**Crystals of space group Cm compared by minimum direct gaps**

The values below are calculated with revPBE+D3 in SIESTA and cover the minimum direct gaps of 6 crystals of space group Cm. A relaxation with PBE provides the crystal structures used here. Unlike the other columns, the mean atomic mass comes directly from the formula rather than from the calculations.

```
crystal     mean atomic mass (u)  minimum direct gap (eV)
GaAlSb2                    85.06                     0.46
AlGa5As6                   68.76                     0.59
GaAlAs2                    61.64                     1.06
MgZn3Cd3O7                 47.83                     0.52
GaAlP2                     39.66                     1.71
GaAlN2                     31.18                     2.92
```

The minimum direct gap ranges from 0.46 eV for GaAlSb2 to 2.92 eV for GaAlN2. The data show a broad trend in which the mean atomic mass is lower where the minimum direct gap is larger. Compared with MgZn3Cd3O7, AlGa5As6 has a larger minimum direct gap (0.59 eV against 0.52 eV) but a higher mean atomic mass (68.76 u against 47.83 u), contrary to the trend.